We used the unnamed code with r2SCAN to calculate the lattice parameter a and c-axis product of resistivity and mean free path of 6 crystals of space group P4/nmm that contain germanium, and the table summarizes what came out.

\begin{tabular}{lrr}
\hline
crystal & a (Å) & c-axis product of resistivity and mean free path (×10⁻¹⁶ Ω m²) \\
\hline
NaMgGe & 4.294 & 50.384 \\
NaZnGe & 4.010 & 48.997 \\
HfTiGe & 3.882 & 38.835 \\
ZrTiGe & 3.868 & 20.876 \\
TaWGe & 3.750 & 21.858 \\
TaVGe & 3.587 & 14.095 \\
\hline
\end{tabular}

The lattice parameter a is largest for NaMgGe (4.294 Å) and smallest for TaVGe (3.587 Å). There is a general tendency for the c-axis product of resistivity and mean free path to be larger where the lattice parameter a is larger. ZrTiGe and TaWGe go against this tendency: with a lattice parameter a of 3.868 Å, ZrTiGe exceeds TaWGe (3.750 Å) in this respect, yet its c-axis product of resistivity and mean free path, 20.876 ×10⁻¹⁶ Ω m², is smaller than that of TaWGe, 21.858 ×10⁻¹⁶ Ω m². A similar lattice parameter a, 3.882 Å for HfTiGe and 3.868 Å for ZrTiGe, does not mean a similar c-axis product of resistivity and mean free path here: the values are 38.835 ×10⁻¹⁶ Ω m² and 20.876 ×10⁻¹⁶ Ω m².